**Transverse speed of sound and density of crystals of three elements**

I calculated the transverse speed of sound and density of 12 crystals of three elements with MACE-MPA-0, using MACE 0.3.16, and the values are collected in the table below.

| crystal | transverse speed of sound (km/s) | density (g/cm³) |
|---|---|---|
| Ta6WB7 (C2/m) | 4.0 | 13.33 |
| HfMo2N3 (P-6m2) | 3.8 | 10.64 |
| GePb3C2 (Cm) | 1.4 | 8.77 |
| NiPdGe2 (P2_1/m) | 2.2 | 8.51 |
| LaCeZn17 (R3m) | 2.5 | 7.31 |
| Ti2NbN3 (Cmmm) | 4.5 | 6.37 |
| LiRhO2 (R-3m) | 2.6 | 6.02 |
| ZnCoTe2 (P3m1) | 1.6 | 5.89 |
| Sc3PbB (Pm-3m) | 3.2 | 5.69 |
| In3SbAs2 (Cm) | 1.8 | 5.36 |
| Ba4S3O (Pm-3m) | 2.4 | 4.41 |
| GaInP2 (P3m1) | 2.7 | 4.29 |

Ta6WB7 comes out on top in density at 13.33 g/cm³, while GaInP2 sits at the bottom with 4.29 g/cm³. As far as I can tell, knowing the density of a crystal in this set tells you little about its transverse speed of sound.